Defect formation energy and maximum shift of a host atom of point defects in crystals that contain niobium: calculated values

Calculations with PET-OMat-S in UPET 0.3.1 gave the defect formation energy and maximum shift of a host atom for 16 point defects in crystals that contain niobium, which are tabulated below.

```
crystal	crystal structure	defect	defect formation energy (eV)	max. shift of a host atom (Å)
Ti3NbCo8	P-4m2	Ti vacancy (next to 12 Co, 2 Nb and 2 Ti), cell of 23 atoms	2.88	0.278
LiNbO3	R-3	Nb-on-Li antisite, cell of 40 atoms	2.40	0.225
TaNbCN	Pmm2	N vacancy, cell of 31 atoms	4.07	0.041
NbCuPd6	P4/mmm	Pd-on-Cu antisite, cell of 32 atoms	0.20	0.025
Zr2Nb3SiCN3	Cm	Nb vacancy (5-fold site), cell of 29 atoms	1.33	0.232
TaNb3	Fm-3m	Ta vacancy, cell of 31 atoms	2.40	0.102
TaNbO5	Pm	Nb-on-Ta antisite, cell of 28 atoms	1.19	0.044
TaNbAg2O6	R-3	Ta-on-Nb antisite, cell of 40 atoms	-1.20	0.025
NbSe2	–	Se-on-Nb antisite, sheet, cell of 36 atoms	0.93	0.246
Nb3Rh	Pm-3n	Rh vacancy, cell of 31 atoms	4.10	0.011
NbCo2	cubic Laves	Co-on-Nb antisite, cell of 24 atoms	0.83	0.210
Nb2Al	P6_3/mmc	Al-on-Nb antisite (14-fold site), cell of 36 atoms	0.39	0.218
HfNbCN	P-6m2	Hf vacancy, cell of 31 atoms	4.66	0.086
Nb2SnC	P6_3/mmc	Nb-on-Sn antisite, cell of 32 atoms	0.83	0.022
TiNbC	P3m1	Nb vacancy, cell of 26 atoms	4.20	0.081
Ti3NbAl2C2	P3m1	Nb interstitial, cell of 33 atoms	3.32	3.387
```

Among these crystals, the maximum shift of a host atom was largest for the Nb interstitial in Ti3NbAl2C2, with 3.387 Å, and smallest for the Rh vacancy in Nb3Rh, with 0.011 Å. Within this set of crystals, the defect formation energy showed no clear dependence on the maximum shift of a host atom. A mean maximum shift of a host atom of 1.249 Å was found for the 3 crystals that contain titanium, and one of 0.114 Å for the rest.

Only neutral defects were considered, with energies referenced to atoms exchanged with the pure elements.